### A computational survey of change in volume per atom and distance to the site's neighbours in point defects in crystals that contain silicon

The change in volume per atom and distance to the site's neighbours of 9 point defects in crystals that contain silicon were determined by PBEsol calculations in VASP 6.6.1 and are presented below.

```
crystal	crystal structure	defect	change in volume (%)	mean distance to neighbours (Å)
SiC	Cmc2_1	6.25% In, +2% biaxial strain in the (11-20) plane	0.98	2.13
Ni2SiO4	spinel	Bi-doped, cell of 28 atoms	7.31	2.12
Si3Ge3N8	P3	Sn-doped, cell of 28 atoms	2.46	2.00
NbSi2	P6_222	16.7% V	-2.02	2.65
Cr3Si	Pm-3n	In-doped, cell of 32 atoms	2.34	2.60
TiSiC2	P3m1	16.7% N	-1.39	1.94
ZnSiN2	R3m	7.14% C, −1.2% biaxial strain in the (0001) plane	0.63	1.73
BaSrSi4	P2/m	K-doped, cell of 24 atoms	0.03	3.23
NiPtSi2	P4mm	25% Au	1.60	2.54
```

No consistent trend connects the change in volume per atom with the distance to the site's neighbours in the present data. The distance to the site's neighbours ranges from 1.73 Å for ZnSiN2 with 7.14% C to 3.23 Å for K-doped BaSrSi4.